Calculated lattice parameter a and density of crystals of space group P3m1

The table collects the calculated lattice parameter a and density of 11 crystals of space group P3m1, obtained with PBE+D3(BJ) as implemented in GPAW.

```
crystal       a (Å)  density (g/cm³)
Zr2TeS3        3.68              4.7
VWMo2S8        3.15              5.5
V2Mo2Se3S5     3.20              5.4
SiSnSe3S       3.61              5.1
CdI2           4.24              5.7
Ga4Cu4Se5S3    3.79              5.1
Zn2AsBr        4.14              4.7
Bi3As3Te4Se2   4.14              7.6
Hf3V2Te2Se8    3.63              7.4
NbPt2Te4S2     3.79              8.7
ZrNbSn4Se6S6   3.67              5.4
```

When the crystals are compared by density, no consistent pattern in the lattice parameter a emerges. A mean density of 7.1 g/cm³ is obtained for the 4 crystals that contain tellurium, and one of 5.3 g/cm³ for the rest.